### Poisson's ratios of crystals that contain titanium from calculation

The table below collects the calculated Poisson's ratios of 7 crystals that contain titanium, obtained with PBE+D3(BJ) in VASP 6.6.1. The mean atomic mass is given by the chemical formula alone and was not calculated.

\begin{tabular}{lrr}
\hline
crystal & mean atomic mass (u) & Poisson's ratio \\
\hline
Ti2BrN2Cl (Pmm2) & 39.9 & 0.204 \\
TiPtSe2S2 (Pm) & 77.5 & 0.239 \\
TiS3 (P2\_1/m) & 36.0 & 0.248 \\
TiSnSe4 (P-3m1) & 80.4 & 0.260 \\
TiMoS4 (P-6m2) & 45.3 & 0.264 \\
Ti2Se3S (P3m1) & 60.8 & 0.325 \\
TiS2 (Pa-3) & 37.3 & 0.347 \\
\hline
\end{tabular}

No clear connection between the Poisson's ratio and the mean atomic mass appears in these data. Between Ti2BrN2Cl and TiS2 lies the full spread in Poisson's ratio, from 0.204 to 0.347.